### Crystals of two elements: density and volume per atom

For 12 crystals of two elements, the density and volume per atom listed here come from calculations with PET-MAD-S 1.6, carried out in UPET 0.3.1. The mean atomic mass shown alongside follows from the formula alone and is not a calculated result.

| crystal | mean atomic mass (u) | density (g/cm³) | volume per atom (Å³) |
|---|---|---|---|
| K2Te (antifluorite) | 68.6 | 2.52 | 45.17 |
| SiO2 (P3_121) | 20.0 | 2.63 | 12.65 |
| SiGe (R-3m) | 50.4 | 3.91 | 21.39 |
| MgNi (CsCl type) | 41.5 | 5.06 | 13.62 |
| InSb (zinc blende) | 118.3 | 5.62 | 34.98 |
| MgCu2 (cubic Laves) | 50.5 | 5.97 | 14.03 |
| Cu6Sn5 (C2/c) | 88.6 | 8.33 | 17.67 |
| PdSb2 (Pa-3) | 116.6 | 8.33 | 23.25 |
| Nb3Ge (Pm-3n) | 87.8 | 8.47 | 17.21 |
| GaRh (CsCl type) | 86.3 | 10.65 | 13.46 |
| CuBi (NiAs type) | 136.3 | 10.67 | 21.21 |
| ReW3 (P2/m) | 184.4 | 19.63 | 15.61 |

At one end of the range stands ReW3, whose density of 19.63 g/cm³ is the highest here. At the other end is K2Te, with 2.52 g/cm³. There is a general trend linking the two properties. Crystals whose mean atomic mass is higher mostly have a density that is higher too.

The comparison between InSb and GaRh breaks the pattern. The mean atomic mass is 118.3 u for InSb and 86.3 u for GaRh, but the density of InSb, 5.62 g/cm³, is lower than the 10.65 g/cm³ found for GaRh. Why is InSb less dense than GaRh when its atoms are heavier? Because they are packed less tightly, at 34.98 Å³ per atom against 13.46 Å³, and the extra space outweighs the extra mass.